Results for crystals of space group Pm that contain chlorine: refractive index, shear modulus and lattice parameter c

We calculated refractive index, shear modulus and lattice parameter c for 10 crystals of space group Pm that contain chlorine. All values come from PBEsol calculations carried out in the unnamed code.

<table>
<tr><th>crystal</th><th>long-wavelength refractive index</th><th>shear modulus (GPa)</th><th>c (Å)</th></tr>
<tr><td>La2BrCl5</td><td>2.01</td><td>18.3</td><td>7.5356</td></tr>
<tr><td>LaBr2Cl</td><td>2.10</td><td>17.1</td><td>7.7990</td></tr>
<tr><td>La2Br5Cl</td><td>2.13</td><td>16.6</td><td>7.8271</td></tr>
<tr><td>Ba4ClF7</td><td>1.61</td><td>9.5</td><td>8.4504</td></tr>
<tr><td>LaScBr4Cl2</td><td>2.06</td><td>8.6</td><td>8.4759</td></tr>
<tr><td>Cs2Ag4IBrCl4</td><td>1.89</td><td>4.0</td><td>8.8149</td></tr>
<tr><td>Ba4Cl5F3</td><td>1.76</td><td>11.6</td><td>8.9808</td></tr>
<tr><td>Ba4Cl3F5</td><td>1.67</td><td>8.3</td><td>9.0875</td></tr>
<tr><td>ScBr2Cl</td><td>1.91</td><td>6.6</td><td>9.0892</td></tr>
<tr><td>CsKAg4IBrCl4</td><td>1.87</td><td>3.4</td><td>9.1074</td></tr>
</table>

In most pairs of crystals, the one with the higher shear modulus has the smaller lattice parameter c. The comparison of Ba4Cl5F3 with LaScBr4Cl2 runs against the tendency: the shear modulus of Ba4Cl5F3 is higher (11.6 GPa against 8.6 GPa), whereas its lattice parameter c is larger (8.9808 Å against 8.4759 Å).

Here, too, the tendency does not hold. For Ba4Cl3F5, the shear modulus is higher than for Cs2Ag4IBrCl4 (8.3 GPa and 4.0 GPa), whereas the lattice parameter c is larger (9.0875 Å and 8.8149 Å). Of the crystals in the table, 4 contain lanthanum. Their mean shear modulus is 15.2 GPa, against 7.2 GPa for the others. In shear modulus, the table spans from CsKAg4IBrCl4, at 3.4 GPa, up to La2BrCl5, at 18.3 GPa.